## Crystals with the cubic perovskite structure: lattice parameter a and density

Listed below are 11 crystals with the cubic perovskite structure together with their lattice parameter a and density. These values were obtained from calculations with PBE performed in VASP.

| crystal | a (Å) | density (g/cm³) |
|---|---|---|
| TiWSi3 | 4.6777 | 5.1 |
| RuBrCl3 | 4.7802 | 4.4 |
| PtRuSe3 | 4.7940 | 8.1 |
| NaFeCl3 | 4.8898 | 2.6 |
| TiWSe3 | 4.9097 | 6.6 |
| CaScSi3 | 4.9945 | 2.3 |
| GaTlSe3 | 5.1136 | 6.3 |
| ZrPdTe3 | 5.2029 | 6.8 |
| TiNbTe3 | 5.2258 | 6.1 |
| CdCuI3 | 5.4675 | 5.7 |
| MgAuI3 | 5.6826 | 5.5 |

Among these crystals, TiWSi3 had the smallest lattice parameter a (4.6777 Å) and MgAuI3 the largest (5.6826 Å). Within this set of crystals, the lattice parameter a and the density showed no clear connection. Although the lattice parameter a of NaFeCl3, 4.8898 Å, was close to that of TiWSe3, 4.9097 Å, their density differed markedly, at 2.6 g/cm³ and 6.6 g/cm³.